**Calculated density, mean nearest-neighbour distance and formation energy of crystals that contain oxygen**

The following table summarizes the density, mean nearest-neighbour distance and formation energy of 19 crystals that contain oxygen, as calculated with VASP at the MS1 level. The mean atomic mass was obtained from the formula and not from the calculations.

```
crystal        structure  mean atomic mass (u)  density (g/cm³)  mean nearest-neighbour distance (Å)  formation energy (eV/atom)
LaAlO3              R-3c                 42.78              6.5                                 2.02                     −3.4769
Ba4ZrHfTi2O12     I4/mmm                 55.34              6.6                                 2.18                     −3.3817
Ba2ZrO4           I4/mmm                 61.41              6.0                                 2.26                     −3.2641
Ca2ZrO4           I4/mmm                 33.63              3.8                                 2.11                     −3.1951
Ba3Ga2O6          I4/mmm                 58.86              6.2                                 2.16                     −2.4186
Mg2TaO3            P-3m1                 46.26              7.9                                 2.10                     −2.3243
SrZnO2              Cmcm                 46.25              5.4                                 2.14                     −2.1435
BaSrSb2O6             Cm                 56.45              6.2                                 2.16                     −2.1208
BaSrZn2O4           Amm2                 52.46              5.8                                 2.16                     −2.1157
BaZnO2              Cmcm                 58.68              6.2                                 2.19                     −2.1041
ZrPb2O4           I4/mmm                 81.37              8.5                                 2.17                     −2.0177
Ba3Tl2O6          I4/mmm                 83.34              7.4                                 2.31                     −1.8479
Si2N2O            Cmc2_1                 20.04              2.8                                 1.67                     −1.6910
Ca3SnO             Pm-3m                 50.99              3.7                                 2.63                     −1.6581
Ca3SiO              Imma                 32.86              2.6                                 2.52                     −1.4939
SiGeN2O             P2_1                 28.95              3.7                                 1.69                     −1.1523
BiSbSeO2            Cmmm                 88.34              8.2                                 2.44                     −0.8757
PbO2              rutile                 79.73              9.1                                 2.19                     −0.8321
Ge2N2O            Cmc2_1                 37.85              4.6                                 1.78                     −0.6197
```

The highest formation energy in the table is found for Ge2N2O (−0.6197 eV/atom), and the lowest for LaAlO3 (−3.4769 eV/atom). No clear relation between the mean nearest-neighbour distance and the formation energy is apparent in this table.

A similar mean nearest-neighbour distance does not imply a similar formation energy, as shown by BaSrSb2O6 (2.16 Å, −2.1208 eV/atom) and PbO2 (2.19 Å, −0.8321 eV/atom). The 4 crystals that contain zirconium have a mean formation energy of −2.9646 eV/atom, compared with −1.7916 eV/atom for the others.